# Calculated mean nearest-neighbour distance and electron affinity of films that contain antimony

These are calculated values, not measured ones: mean nearest-neighbour distance and electron affinity for 7 films that contain antimony, computed with PBE using VASP.

```
crystal              crystal structure                    film  mean nearest-neighbour distance (Å)  electron affinity (eV)
KSb2(010)                         C2/m                   6.3 Å                                3.044                     2.4
NaSb(001)                       P2_1/c                  16.7 Å                                3.064                     2.8
KSbS2(001)                        C2/c                  11.9 Å                                2.630                     3.3
Ga5SbAs4(11-20)                    R3m                   8.3 Å                                2.495                     3.9
Al8BiSbAs4P2(11-20)                  –  8 Å, Bi at the surface                                2.452                     4.1
GaIn2SbAs2(010)                   Imm2                   6.5 Å                                2.602                     4.2
B2SbP(11-20)                      P3m1                   6.9 Å                                1.992                     4.3
```

Of all entries, NaSb(001) has the largest mean nearest-neighbour distance (3.064 Å), while the mean nearest-neighbour distance of B2SbP(11-20) is smallest (1.992 Å). The electron affinity and the mean nearest-neighbour distance tend to move in opposite directions in this table. An exception to this is NaSb(001) compared with KSb2(010). Its electron affinity is larger (2.8 eV against 2.4 eV), and still its mean nearest-neighbour distance (3.064 Å) is larger than that of KSb2(010) (3.044 Å).